Crystals that contain rhodium: net spin moment per atom, volume per atom and formation energy

Here you find 17 crystals that contain rhodium with their net spin moment per atom, volume per atom and formation energy, all calculated with PBE+U using VASP.

```
crystal                net moment per atom (μB)  volume per atom (Å³)  formation energy (eV/atom)
NiRhF5 (Cmcm)                              0.00                 13.41                       −1.94
Na2MnRhF7 (Imma)                           0.00                 13.97                       −2.62
Mg3FeRhO6 (C2/c)                           0.00                 11.28                       −2.10
Fe2AgRh3O8 (R3m)                           0.00                 11.77                       −1.21
NaCr2Rh3O8 (R3m)                           0.00                 11.85                       −1.58
Sr6Co2Rh3O15 (R32)                         0.12                 13.53                       −2.21
Sr3CoRhO6 (C2/c)                           0.18                 13.77                       −2.36
LiNiRhF6 (P4_2nm)                          0.22                 11.43                       −2.35
V2RhMoO8 (C2/m)                            0.25                 12.43                       −1.97
GdHg3Rh3Ge4 (P-6m2)                        0.65                 18.88                       −0.14
Co2RhO4 (Cm)                               0.71                 10.91                       −1.16
SrEu2Rh8B6 (Fmmm)                          0.82                 14.11                       −0.57
Gd2FeRh5C2 (P4/mbm)                        1.04                 14.29                       −0.16
Eu3Zn10Rh (Pmmm)                           1.57                 21.54                       −0.22
Eu2GdRh7B2 (P6_3/mmc)                      1.76                 16.39                       −0.54
Eu2RhIrGe2 (Pmc2_1)                        2.37                 20.57                       −0.61
Eu12Rh6Pb (Im-3)                           4.54                 30.65                       −0.28
```

The highest formation energy in the table belongs to GdHg3Rh3Ge4 (−0.14 eV/atom), the lowest to Na2MnRhF7 (−2.62 eV/atom). On the whole, net spin moment per atom rises with formation energy in this table, though not in every case. There are exceptions, such as GdHg3Rh3Ge4 and Eu2RhIrGe2: GdHg3Rh3Ge4 has the higher formation energy (−0.14 eV/atom against −0.61 eV/atom), yet its net spin moment per atom is smaller (0.65 μB against 2.37 μB). Fe2AgRh3O8 and LiNiRhF6 likewise go against the trend. I get −1.21 eV/atom and −2.35 eV/atom for the formation energy of Fe2AgRh3O8 and LiNiRhF6, so Fe2AgRh3O8 has the higher formation energy. Its net spin moment per atom, however, is smaller: 0.00 μB for Fe2AgRh3O8 and 0.22 μB for LiNiRhF6. The 3 crystals that contain gadolinium have a mean formation energy of −0.28 eV/atom. For the others the mean is −1.51 eV/atom.